**Crystals that contain tellurium, transverse speed of sound and Poisson's ratio**

The table lists transverse speed of sound and Poisson's ratio for 11 crystals that contain tellurium, all computed with PET-OMAD-S in UPET 0.3.1.

| crystal | transverse speed of sound (km/s) | Poisson's ratio |
|---|---|---|
| Mg2TeSe (Cm) | 1.84 | 0.357 |
| Ca2TeSe (P4/mmm) | 2.59 | 0.248 |
| Mg4TeSe2S (P3m1) | 1.88 | 0.383 |
| ScNbTe2 (P-3m1) | 2.80 | 0.244 |
| Hg4TeSe2S (P3m1) | 1.26 | 0.379 |
| La3TeS2 (I4/mmm) | 1.62 | 0.374 |
| MgBeTe4 (P2_1/c) | 2.26 | 0.248 |
| BeCdTeSe (Pmm2) | 2.09 | 0.310 |
| HgTe (P3_121) | 1.20 | 0.319 |
| Sn2Pb2TeSe3 (P4/mmm) | 1.73 | 0.310 |
| ZnBeTeSe (Ima2) | 2.49 | 0.272 |

Where the Poisson's ratio is higher, the transverse speed of sound is mostly lower. An exception: Mg4TeSe2S has a higher Poisson's ratio than HgTe (0.383, 0.319), and still its transverse speed of sound is higher (1.88 km/s, 1.20 km/s).